A table of antimony-doped crystals and their substitution energy and density of states near the Fermi level

Below you will find 15 antimony-doped crystals, each with its substitution energy and density of states near the Fermi level. These numbers were calculated, not measured: the method is rev-vdW-DF2, and the program is Quantum ESPRESSO.

```
crystal    crystal structure                      defect  substitution energy (eV)  DOS within 0.4 eV of the Fermi level (states/eV per atom)
ZrTaTe4                P-3m1  Sb-doped, cell of 24 atoms                      1.06                                                      0.392
TiWTe4                 P-6m2  Sb-doped, cell of 24 atoms                      1.12                                                      0.575
TaMoTeSe3               P3m1  Sb-doped, cell of 24 atoms                      0.51                                                      0.401
Pt4Se5S3                P3m1  Sb-doped, cell of 36 atoms                      0.80                                                      0.228
TaWSe4                 P-6m2  Sb-doped, cell of 24 atoms                      3.61                                                      0.525
GaIn2SeS3               P3m1  Sb-doped, cell of 28 atoms                      1.09                                                      0.362
NbWMo2S8                Pmm2  Sb-doped, cell of 24 atoms                      4.74                                                      0.209
TiMoSe2S2               P3m1  Sb-doped, cell of 24 atoms                      1.35                                                      0.347
MoSnSe4                P-6m2  Sb-doped, cell of 24 atoms                      0.28                                                      0.360
TiTeSe                 P-6m2  Sb-doped, cell of 24 atoms                      1.01                                                      0.720
PtSnSe4                 P2/m  Sb-doped, cell of 24 atoms                      0.89                                                      0.263
TaMoS4                 P-6m2  Sb-doped, cell of 24 atoms                      2.42                                                      0.315
ZrWTe3Se                P3m1  Sb-doped, cell of 24 atoms                      3.42                                                      0.388
TiPbSe2S2               P3m1  Sb-doped, cell of 24 atoms                     −0.57                                                      0.408
CuSn3O4                 P4mm  Sb-doped, cell of 32 atoms                      0.20                                                      0.117
```

The substitution energy does not follow the density of states near the Fermi level in any clear way for these crystals.

The defect energies are for neutral defects, with atoms exchanged with the pure elements.